Below are formation energy, mean nearest-neighbour distance and density of 15 crystals that contain tantalum. The values come from MACE-MPA-0 calculations run in MACE. Mean atomic mass follows directly from composition and needs no calculation.

| crystal | mean atomic mass (u) | formation energy (eV/atom) | mean nearest-neighbour distance (Å) | density (g/cm³) |
|---|---|---|---|---|
| Ba2YTaO6 (Fm-3m) | 64 | -3.314 | 2.2399 | 6.822 |
| TaWC2 (Pmm2) | 97 | -0.224 | 2.2100 | 14.912 |
| TaWSi (Ima2) | 131 | -0.380 | 2.5431 | 14.479 |
| TaCuO3 (Cmcm) | 58 | -2.104 | 1.9070 | 5.775 |
| TaWSi4 (P4/mmm) | 80 | -0.378 | 2.6303 | 9.482 |
| ZrTa3Nb2N3 (Cm) | 96 | -0.955 | 2.1715 | 11.349 |
| Cs2ScTa2O8 (P4/mmm) | 62 | -2.504 | 2.2859 | 5.877 |
| TaNb5O15 (P1) | 42 | -2.713 | 1.9351 | 5.175 |
| TaCo4W (F-43m) | 100 | -0.093 | 2.4870 | 13.450 |
| NaLiTa2O6 (Amm2) | 49 | -2.789 | 1.9966 | 6.392 |
| Ta2CrCN2 (Imm2) | 76 | -0.716 | 2.0671 | 12.447 |
| TaNb2N3 (P-3m1) | 68 | -0.935 | 2.1960 | 10.237 |
| TaGaN2O (C2/m) | 59 | -1.095 | 1.9442 | 7.903 |
| Ta4V (Fmmm) | 155 | 0.035 | 2.7410 | 14.786 |
| Lu6TaNbO14 (C2/m) | 70 | -3.535 | 2.0774 | 9.202 |

Formation energy ranges from -3.535 eV/atom for Lu6TaNbO14 to 0.035 eV/atom for Ta4V. The table shows a tendency for formation energy to follow density. Crystals with a higher density mostly have a higher formation energy. The tendency does not hold for Lu6TaNbO14 and TaCuO3. Despite a higher density (9.202 g/cm³ against 5.775 g/cm³), Lu6TaNbO14 has a lower formation energy, -3.535 eV/atom against -2.104 eV/atom. The 7 crystals that contain oxygen have a mean formation energy of -2.579 eV/atom. The others average -0.456 eV/atom.